## Table of point defects in crystals that contain aluminium with their density of states near the Fermi level and distance to the site's neighbours

Below you'll find density of states near the Fermi level and distance to the site's neighbours for 8 point defects in crystals that contain aluminium. These are calculated values (r2SCAN, run in the unnamed plane-wave code).

```
crystal   crystal structure                      defect  DOS within 0.4 eV of the Fermi level (states/eV per atom)  mean distance to neighbours (Å)
La2Al2I            P6_3/mmc                       25% S                                                        0.4                            3.130
Al13Os4                C2/m                    7.69% Sn                                                        0.2                            2.909
Al3Ni2                P-3m1  Hg-doped, cell of 30 atoms                                                        0.3                            2.739
ThAl8Pd4             I4/mmm                    6.25% Zn                                                        0.3                            2.698
MgAlAu2            P6_3/mmc  Zn-doped, cell of 32 atoms                                                        0.2                            2.657
NbAlCo2             Heusler  Ir-doped, cell of 32 atoms                                                        0.2                            2.631
Al2Cu                I4/mcm                    12.5% Ti                                                        0.4                            2.625
AlCo2Si2              P-3m1  Cu-doped, cell of 30 atoms                                                        0.3                            2.509
```

The distance to the site's neighbours and the density of states near the Fermi level don't appear to be related in any obvious way here. Ir-doped NbAlCo2 and Al2Cu with 12.5% Ti have nearly the same distance to the site's neighbours (2.631 Å and 2.625 Å), but clearly different values of density of states near the Fermi level: 0.2 states/eV per atom and 0.4 states/eV per atom.